The table holds 16 films that contain sulfur. It lists their band gap, surface energy and electron affinity. VASP 6.6.1 was used to compute these with PBEsol.

```
crystal           crystal structure    film  band gap (eV)  surface energy (J/m²)  electron affinity (eV)
Mg4TeSeS2(11-20)               P3m1   4.2 Å            3.1                  0.393                    3.16
NaInS2(11-20)                  R-3m   7.6 Å            2.3                  0.479                    3.41
PbSO3(010)                   P2_1/m  10.6 Å            3.1                  0.356                    3.08
Zn3BeSeS3(11-20)               P3m1   9.4 Å            2.5                  0.358                    3.30
TaCuS3(001)                    Pnma  11.7 Å            0.3                  0.216                    5.17
CaZrS3(010)                    Pnma   5.5 Å            1.7                  0.958                    4.38
RbGdS2(11-20)                  R-3m   6.1 Å            1.2                  0.731                    2.85
Mg4TeS3(11-20)                 P3m1  10.4 Å            2.3                  0.431                    3.25
SnS(110)                       Pnma   9.4 Å            0.7                  0.448                    4.36
GeS2(110)                     I-42d  11.8 Å            2.0                  0.588                    4.59
CuInS2(110)                   I-42d   3.9 Å            1.4                  0.427                    4.02
Zn3HgS4(11-20)                 P3m1   9.6 Å            1.7                  0.329                    4.13
MgHg4S5(100)                  I-4m2   4.1 Å            1.4                  0.248                    4.28
RbLiS(100)                   P4/nmm   6.5 Å            2.0                  0.430                    1.94
KSbS2(001)                     C2/c  11.7 Å            1.2                  0.188                    3.50
Zn2SeS(10-10)                P6_3mc  16.8 Å            1.5                  0.508                    4.02
```

The highest surface energy belongs to CaZrS3(010), with 0.958 J/m². The lowest belongs to KSbS2(001), with 0.188 J/m². The surface energy and the band gap seem unrelated in this set.